The table gives lattice parameter a, band gap, density and formation energy for 6 crystals with the half-Heusler structure, calculated with WC in ABINIT 10.8.3.

| crystal | a (Å) | band gap (eV) | density (g/cm³) | formation energy (eV/atom) |
|---|---|---|---|---|
| HfIrAs | 6.079 | 0.0 | 13.2 | -0.882 |
| TaFeSb | 5.894 | 0.9 | 11.6 | -0.352 |
| ZrIrAs | 6.100 | 0.4 | 10.5 | -0.926 |
| TiIrAs | 5.887 | 0.8 | 10.3 | -0.832 |
| NbFeSb | 5.897 | 0.5 | 8.8 | -0.410 |
| VFeSb | 5.730 | 0.3 | 8.1 | -0.267 |

The lattice parameter a ranges from 5.730 Å for VFeSb to 6.100 Å for ZrIrAs. As a rule, though with exceptions, a crystal with a higher formation energy here has a smaller lattice parameter a. Not every pair follows the tendency. TaFeSb has a higher formation energy than TiIrAs (-0.352 eV/atom and -0.832 eV/atom), but its lattice parameter a is larger (5.894 Å and 5.887 Å). Among the crystals, the 3 that contain iridium average 6.022 Å in lattice parameter a. The others average 5.840 Å.